Calculated values of elastic constant C12 and longitudinal speed of sound are given below for 13 crystals of space group R-3m. All calculations used WC and were run in SIESTA.

| crystal | C12 (GPa) | longitudinal speed of sound (km/s) |
|---|---|---|
| Tl2BrCl | 15.5 | 2.327 |
| NaSbSe2 | 23.1 | 3.772 |
| KYS2 | 25.7 | 5.253 |
| LiYS2 | 32.3 | 5.447 |
| Sn2SeO3 | 41.6 | 4.735 |
| InAgSe2 | 52.3 | 3.884 |
| InAgS2 | 60.0 | 4.295 |
| ZnSnS2 | 60.7 | 4.763 |
| Hg2SeS | 67.6 | 3.535 |
| MgPbN2 | 73.8 | 5.566 |
| MgSnN2 | 83.9 | 7.225 |
| MgGeN2 | 100.2 | 8.503 |
| NiO | 169.0 | 6.720 |

At the top of the range for elastic constant C12 is NiO, with 169.0 GPa. At the bottom is Tl2BrCl, with 15.5 GPa. Crystals whose elastic constant C12 is higher mostly show a higher longitudinal speed of sound as well. Hg2SeS and KYS2 are an exception: the elastic constant C12 of Hg2SeS is higher (67.6 GPa against 25.7 GPa), but its longitudinal speed of sound of 3.535 km/s is lower than that of KYS2 (5.253 km/s). Where a single element is exchanged for its heavier group neighbour, the elastic constant C12 goes down at each step (MgGeN2 100.2 GPa, MgSnN2 83.9 GPa, MgPbN2 73.8 GPa).